Crystals that contain indium: band gaps

With VASP 6.6.1, the band gaps were computed at the LAK level for 12 crystals that contain indium, which are collected in the following table. The crystal structures used here had been relaxed beforehand with r2SCAN. No calculation is required for the mean atomic mass, which is fixed by the formula.

| crystal | structure | mean atomic mass (u) | band gap (eV) |
|---|---|---|---|
| InSb | Cmcm | 118.29 | 0.0 |
| GaInSb2 | P4/mmm | 107.02 | 0.0 |
| In2TeS | Fmmm | 97.32 | 0.4 |
| AlInBSb3 | Imm2 | 86.32 | 0.0 |
| AlGaIn2As4 | Amm2 | 78.25 | 1.0 |
| GaInAg2S4 | I-42m | 66.07 | 1.2 |
| Al3In2As4P | Imm2 | 64.12 | 2.0 |
| Y3In2N5 | Immm | 56.64 | 1.6 |
| Ga5InP6 | Cm | 54.11 | 2.2 |
| GaInO3 | R32 | 46.51 | 2.6 |
| Y3Sc2InN6 | P2/m | 46.29 | 1.2 |
| Al2Ga3InN6 | Pm | 38.50 | 2.3 |

The mean atomic mass of GaInO3 is 46.51 u and that of Y3Sc2InN6 is 46.29 u, so the two are close in this respect. Their band gap, however, is 2.6 eV and 1.2 eV respectively. For most crystals in the table, a higher mean atomic mass is accompanied by a smaller band gap. Against this tendency, the band gap of Al3In2As4P (2.0 eV) is larger than that of Y3Sc2InN6 (1.2 eV), even though the mean atomic mass of Al3In2As4P (64.12 u) is higher than that of Y3Sc2InN6 (46.29 u). Of the crystals listed, 3 contain antimony. Their mean band gap is 0.0 eV, against 1.6 eV for the remaining entries.